Computed net spin moments per atom for crystals that contain sulfur

The following table holds net spin moments per atom of 7 crystals that contain sulfur, as computed with TPSS in VASP 6.6.1. The structures come from an earlier relaxation with rev-vdW-DF2, a different method from the one used here. The column of mean atomic mass comes from the chemical formula alone.

```
crystal           net moment per atom (μB)  mean atomic mass (u)
Ga2NiS4 (C2/m)                       0.000                    47
VMoS4 (P-6m2)                        0.141                    46
ReSnS4 (P3m1)                        0.141                    72
VSnSe3S (P3m1)                       0.179                    73
VPtSe3S (P3m1)                       0.206                    86
TiMnS2Br2 (Pmm2)                     0.669                    54
MnBi2S4 (R-3m)                       0.714                    86
```

For the net spin moment per atom, MnBi2S4 leads the table with 0.714 μB, and Ga2NiS4 comes last with 0.000 μB. The mean atomic mass and the net spin moment per atom tend to rise together here: a higher mean atomic mass usually comes with a larger net spin moment per atom. Not every pair follows the pattern. For VSnSe3S and TiMnS2Br2, the mean atomic masses are 73 u and 54 u, so VSnSe3S has the higher mean atomic mass, yet the net spin moments per atom are 0.179 μB and 0.669 μB, and the net spin moment per atom of VSnSe3S is the smaller one.